**Electron affinity, ionisation energy and band gap across films with (11-20) faces**

Here are electron affinity, ionisation energy and band gap for 17 films with (11-20) faces. All values come from PBEsol calculations run in GPAW. The crystal structures were relaxed beforehand with PBE.

```
crystal           crystal structure                    film  electron affinity (eV)  ionisation energy (eV)  band gap (eV)
ZnCdO2(11-20)                  P3m1                   5.2 Å                     4.8                     5.9           1.11
Al2AsP(11-20)                  P3m1                   6.0 Å                     4.5                     5.6           1.06
InAlN2(11-20)                     –  7 Å, Al at the surface                     4.5                     5.5           1.06
AlInP2(11-20)                   R3m                   8.1 Å                     4.1                     5.6           1.44
BiSb(11-20)                       –  9 Å, Sb at the surface                     4.1                     4.3           0.19
ZnCdTeSe(11-20)                P3m1                   8.7 Å                     4.1                     5.5           1.46
AlInSbAs(11-20)                 R3m                   4.4 Å                     3.8                     5.2           1.44
Zn4TeSe2S(11-20)               P3m1                   8.2 Å                     3.8                     5.6           1.88
Ga3AsP2(11-20)                 P3m1                   3.9 Å                     3.7                     5.5           1.82
Zn2CdTe3(11-20)                P3m1                   6.7 Å                     3.7                     5.3           1.67
GaInAsP(11-20)                 P3m1                   4.1 Å                     3.6                     5.5           1.88
Si5Sn(11-20)                   P3m1         8.0 Å, H-capped                     3.6                     4.7           1.11
GaInSbAs(11-20)                P3m1                   4.4 Å                     3.5                     5.1           1.60
Si3Ge(11-20)                   P3m1        11.7 Å, H-capped                     3.3                     4.4           1.18
Pb2SeS(11-20)                  R-3m                   4.3 Å                     3.1                     4.7           1.62
NaBiF4(11-20)                  R-3m                   4.1 Å                     2.5                     6.9           4.34
SiC(11-20)                 wurtzite         4.6 Å, H-capped                     1.9                     5.5           3.53
```

The electron affinity of ZnCdO2(11-20) is largest in the table at 4.8 eV, while that of SiC(11-20) is smallest at 1.9 eV. Band gap and electron affinity tend to move in opposite directions here: where the band gap is larger, the electron affinity is mostly smaller. Compare Zn4TeSe2S(11-20) with Si3Ge(11-20): band gap is 1.88 eV and 1.18 eV, electron affinity is 3.8 eV and 3.3 eV. So Zn4TeSe2S(11-20) has the larger band gap but the larger electron affinity.